### Ionisation energy and electron affinity calculated for films with (110) faces that contain sulfur

The table lists the ionisation energy and electron affinity of 8 films with (110) faces that contain sulfur, calculated with PBEsol in VASP 6.6.1.

| crystal | crystal structure | film | ionisation energy (eV) | electron affinity (eV) |
|---|---|---|---|---|
| Pb5Se4S(110) | I4/mmm | 9.1 Å | 4.43 | 3.764 |
| Ba3Pb2S5(110) | – | 11 Å, Pb at the surface | 5.23 | 4.631 |
| Pb2SeS(110) | P4mm | 12.3 Å | 4.43 | 3.447 |
| MgCdS2(110) | P4/mmm | 13.3 Å | 4.81 | 4.701 |
| CsKS(110) | half-Heusler | 10.9 Å | 3.19 | 1.392 |
| Pb7Se2S5(110) | C2/m | 8.2 Å | 4.73 | 3.715 |
| EuS(110) | rock salt | 4.0 Å | 2.42 | 2.374 |
| Pb5TeS4(110) | I4/m | 6.7 Å | 4.25 | 3.457 |

The ionisation energy and the electron affinity tend to rise together: a higher ionisation energy usually comes with a larger electron affinity. Ba3Pb2S5(110) and MgCdS2(110) run against this tendency. The ionisation energy is 5.23 eV for Ba3Pb2S5(110) and 4.81 eV for MgCdS2(110), but the electron affinity of Ba3Pb2S5(110), 4.631 eV, is smaller than that of MgCdS2(110), 4.701 eV. The 5 crystals that contain lead have a mean electron affinity of 3.803 eV. For the others, the mean is 2.822 eV.